# Computed lattice parameter c, bulk modulus and lattice parameter b of crystals of space group Fmm2 that contain sulfur

PBEsol calculations in the unnamed plane-wave code gave the lattice parameter c, bulk modulus and lattice parameter b listed here for 12 crystals of space group Fmm2 that contain sulfur.

| crystal | c (Å) | bulk modulus (GPa) | b (Å) |
|---|---|---|---|
| Zn2AlAgS2O2 | 9.31 | 93.0 | 7.50 |
| TiZnCu2Se2S2 | 10.67 | 79.6 | 7.70 |
| MgCu2SiSe2S2 | 10.42 | 75.0 | 7.81 |
| ZnCu2SnSe2S2 | 11.05 | 72.5 | 7.83 |
| CdCu2SiSe2S2 | 10.54 | 76.9 | 7.85 |
| ZnAg2GeSe2S2 | 12.00 | 64.2 | 7.88 |
| Cu2HgSiSe2S2 | 10.54 | 75.5 | 7.88 |
| Zn2AlAgSe2S2 | 10.93 | 69.8 | 7.96 |
| CdCu2SnSe2S2 | 11.14 | 68.4 | 8.00 |
| MgAg2GeSe2S2 | 11.60 | 59.2 | 8.14 |
| CdAg2GeSe2S2 | 11.69 | 60.8 | 8.21 |
| Ag2HgGeSe2S2 | 11.65 | 60.0 | 8.26 |

Of the crystals listed, Zn2AlAgS2O2 had the highest bulk modulus, 93.0 GPa, and MgAg2GeSe2S2 the lowest bulk modulus, 59.2 GPa. Where the bulk modulus was higher, the lattice parameter b was mostly smaller. The comparison of CdCu2SiSe2S2 with MgCu2SiSe2S2 ran the other way. With 76.9 GPa against 75.0 GPa, CdCu2SiSe2S2 had the higher bulk modulus, yet its lattice parameter b of 7.85 Å was larger than the 7.81 Å of MgCu2SiSe2S2. A mean bulk modulus of 61.0 GPa was found for the 4 crystals that contain germanium, and of 76.3 GPa for the others.

These results say nothing about whether each crystal can be made. Some of them exist only on paper.